# Comparison of crystals of three elements by density and volume per atom

The 18 crystals of three elements in the table were treated with PET-OMat-S+D3(BJ) in UPET, and their density and volume per atom are given as calculated.

```
crystal	structure	density (g/cm³)	volume per atom (Å³)
LiScS2	R-3m	2.8	17.02
BeBrCl	Ima2	2.8	24.32
MgBe2N2	P-3m1	3.1	7.47
Zn3CdCl8	R-3m	3.7	22.30
YVO4	I4_1/amd	4.2	13.50
Ga4In3P7	R3m	4.4	22.45
SrZrO3	cubic perovskite	5.3	14.29
TiIrBr6	C2/c	5.7	26.31
HfSnSe4	I-4	5.7	29.78
Pb4Te3Se	P-43m	5.9	45.61
Ga3InO6	Cm	6.0	11.68
LaAgSe2	P2_12_12_1	6.3	26.61
Sb2Te2Se	R-3m	6.4	30.03
Sb6Te7Se2	C2/m	6.5	30.55
Nb2Pd3Se8	Pbam	6.7	21.62
TlCuSe2	I-42d	7.0	25.42
Hf5GeN8	Pm	8.4	15.18
Pt4SeS7	P3m1	8.5	17.63
```

Between the density and the volume per atom of these crystals there is no clear connection. In g/cm³, the density is 1.6605 times the mean atomic mass in u divided by the volume per atom in Å³.

Pb4Te3Se has the largest volume per atom in the table, at 45.61 Å³, and MgBe2N2 the smallest, at 7.47 Å³. Splitting the table into the 3 crystals that contain tellurium and the rest gives a mean volume per atom of 35.40 Å³ for the first group and 19.71 Å³ for the second.